For 12 crystals that contain cobalt, Fermi velocity and maximum atomic spin moment were calculated with PBE using PySCF. The results are tabulated below. The crystal structures were relaxed beforehand with PBEsol.

```
crystal      structure  mean Fermi velocity (×10⁵ m/s)  max. spin moment of an atom (μB)
CoPt           WC type                             3.9                              1.90
CoAg           WC type                             3.8                              1.75
FeCoRuSi         F-43m                             3.6                              2.95
CoCu           WC type                             3.5                              1.63
CoSi         CsCl type                             2.6                              0.65
FeCoPd2        Heusler                             2.6                              3.25
CoCl3        ReO3 type                             2.3                              1.87
CoF3         ReO3 type                             2.2                              2.79
CoBr3        ReO3 type                             2.1                              1.77
CoNiSi    half-Heusler                             2.0                              1.30
CoH3         ReO3 type                             1.9                              1.16
MnCoRuSi         F-43m                             1.8                              3.12
```

The Fermi velocity and the maximum atomic spin moment show no clear relation in this table. The largest maximum atomic spin moment is found for FeCoPd2 and the smallest maximum atomic spin moment for CoSi, at 3.25 μB and 0.65 μB. The series CoF3 2.79 μB, CoCl3 1.87 μB, CoBr3 1.77 μB varies one element down a group, and the maximum atomic spin moment goes down with every step.